Calculations with WC in SIESTA gave the mean nearest-neighbour distance and Fermi velocity listed here for 15 crystals of two elements.

| crystal | mean nearest-neighbour distance (Å) | mean Fermi velocity (×10⁵ m/s) |
|---|---|---|
| FeTe (rock salt) | 2.706 | 2.078 |
| TiAu (CsCl type) | 2.793 | 2.749 |
| BaCa (CsCl type) | 3.940 | 2.840 |
| CoSe (NiAs type) | 2.448 | 3.046 |
| TaAl3 (I4/mmm) | 2.712 | 3.455 |
| Nb3Ag (Cu3Au type) | 2.912 | 3.775 |
| Nb3Ag (Cmmm) | 2.771 | 4.456 |
| LaZn (CsCl type) | 3.192 | 4.637 |
| CoGe2 (I4/mmm) | 2.560 | 4.682 |
| AgW2 (Fmmm) | 2.705 | 5.135 |
| TaAl (P4/mmm) | 2.812 | 6.039 |
| ScB2 (P6/mmm) | 2.045 | 6.055 |
| Ag3Pd (Cu3Au type) | 2.843 | 9.270 |
| LuS (rock salt) | 2.660 | 9.897 |
| Zn2Sn (antifluorite) | 2.743 | 11.397 |

At the top of the range in mean nearest-neighbour distance stood BaCa with 3.940 Å, and at the bottom ScB2 with 2.045 Å. Across the table, the mean nearest-neighbour distance gave no clear indication of the Fermi velocity. A close match in mean nearest-neighbour distance between FeTe and LuS, 2.706 Å and 2.660 Å, did not carry over to the Fermi velocity, which was 2.078 ×10⁵ m/s and 9.897 ×10⁵ m/s.